For 7 crystals of space group I4_1/a, the table gives the band gaps as calculated with PBEsol in GPAW 26.7.0. The crystal structures were relaxed beforehand with PBE, a different method from the one used for these values. The mean atomic mass follows from the chemical formula alone and did not need any calculation.

| crystal | band gap (eV) | mean atomic mass (u) |
|---|---|---|
| GeSnO4 | 0.87 | 43 |
| ZrHfO4 | 4.20 | 56 |
| HfGeO4 | 4.03 | 53 |
| BaWO4 | 4.43 | 64 |
| WPbO4 | 3.20 | 76 |
| ZrSiO4 | 4.11 | 31 |
| CaSeO4 | 3.23 | 31 |

The band gap and the mean atomic mass show no clear relation in this table. Of all the crystals listed, BaWO4 has the largest band gap (4.43 eV) and GeSnO4 the smallest (0.87 eV). The band gap of HfGeO4 (4.03 eV) is close to that of ZrSiO4 (4.11 eV). Their mean atomic mass, however, differs clearly: 53 u for HfGeO4, 31 u for ZrSiO4.